The table lists formation energy, effective electron mass, volume per atom and density for 9 crystals of space group Pmm2, calculated with r2SCAN in GPAW.

| crystal | formation energy (eV/atom) | electron mass (mₑ) | volume per atom (Å³) | density (g/cm³) |
|---|---|---|---|---|
| Al2Ga2SbAs3 | -0.45 | 0.146 | 24.4 | 4.6 |
| Al3InSbP3 | -0.50 | 0.302 | 23.8 | 3.6 |
| Al3AsP2 | -0.71 | 0.304 | 21.3 | 2.8 |
| Be3HgSe2S2 | -0.81 | 0.297 | 18.4 | 5.1 |
| MgPbSeS | -0.95 | 0.445 | 30.4 | 4.7 |
| BaPbPBr | -0.97 | 0.593 | 44.9 | 4.2 |
| NaAlTeS | -1.02 | 0.274 | 28.2 | 3.1 |
| ScCuSeS | -1.26 | 1.027 | 22.5 | 4.0 |
| BaCaHf2O6 | -3.57 | 0.630 | 14.3 | 7.3 |

The largest effective electron mass belongs to ScCuSeS, at 1.027 mₑ, and the smallest effective electron mass to Al2Ga2SbAs3, at 0.146 mₑ. A higher formation energy generally goes with a smaller effective electron mass here, though not in every case.

An exception: Al3AsP2 has a higher formation energy than NaAlTeS (-0.71 eV/atom against -1.02 eV/atom), yet its effective electron mass is larger (0.304 mₑ against 0.274 mₑ). If the table is split, the 4 crystals that contain aluminium come to a mean effective electron mass of 0.257 mₑ, the rest to 0.598 mₑ.